# Crystals of space group R3m that contain tin, with calculated estimated Vickers hardness and elastic constant C11

This entry gives estimated Vickers hardness and elastic constant C11 for 6 crystals of space group R3m that contain tin. The values come from PBEsol calculations in VASP.

```
crystal     estimated Vickers hardness (GPa)  C11 (GPa)
Si3Sn                                      7        136
Si7Sn                                      7        145
GeSn2N4                                   17        355
Ge2SnN4                                   19        400
Si4SnC5                                   23        419
Si3GeSn2N8                                23        463
```

There is a tendency here. Crystals with a higher estimated Vickers hardness usually have a higher elastic constant C11. Si3GeSn2N8 has the highest elastic constant C11 in the table, 463 GPa. Si3Sn has the lowest elastic constant C11, 136 GPa.